For 11 crystals that contain beryllium, the table gives the band gaps as obtained from LDA calculations carried out with GPAW. Before these calculations, the structures were relaxed with a different method, r2SCAN. The mean atomic mass is simply obtained from the formula, whereas the other values come from the calculations.

```
crystal	structure	band gap (eV)	mean atomic mass (u)
BeF2	P3_121	8.2	15.7
BeTeO4	I-4	2.9	33.4
ZrBeB	P-6m2	0.0	37.0
Be3CdSeS3	Amm2	1.9	39.3
BeCu3S4	P-43m	0.0	41.0
ZrBeSi	P6_3/mmc	0.0	42.8
BeSe	rock salt	0.0	44.0
BeAg2GeS4	I-4	1.3	53.2
Be2CdHgS4	P3m1	0.6	57.4
ZnBeSe2	Pmn2_1	2.1	58.1
BeCd3SeS3	R3m	1.3	65.2
```

If the crystals are sorted by mean atomic mass, their band gap shows no clear pattern.